Calculated surface energy and mean nearest-neighbour distance of films with (11-20) faces

This table lists the surface energy and mean nearest-neighbour distance of 7 films with (11-20) faces. All values were calculated with PET-OMat-S in UPET.

| crystal | crystal structure | film | surface energy (J/m²) | mean nearest-neighbour distance (Å) |
|---|---|---|---|---|
| NbVN2(11-20) | P-6m2 | 7.1 Å | 2.567 | 2.0250 |
| Sc2AlInN4(11-20) | R-3m | 6.3 Å | 1.891 | 2.0362 |
| Al2CO(11-20) | P-6m2 | 8.6 Å | 1.344 | 1.9457 |
| CoNiAs2(11-20) | P-3m1 | 5.4 Å | 1.101 | 2.3151 |
| SrCuSb(11-20) | P6_3/mmc | 4.5 Å | 0.663 | 2.6895 |
| NaBiSeS(11-20) | R3m | 6.1 Å | 0.534 | 2.6934 |
| AlGa4Sb2As3(11-20) | R3m | 8.3 Å | 0.462 | 2.5333 |

The mean nearest-neighbour distance and the surface energy mostly move in opposite directions: a larger mean nearest-neighbour distance usually comes with a lower surface energy. NbVN2(11-20) and Al2CO(11-20) are an example where the tendency fails: the mean nearest-neighbour distance of NbVN2(11-20) is larger (2.0250 Å against 1.9457 Å), and still its surface energy, 2.567 J/m², is higher than the 1.344 J/m² found for Al2CO(11-20). The surface energy ranges from 0.462 J/m² for AlGa4Sb2As3(11-20) to 2.567 J/m² for NbVN2(11-20).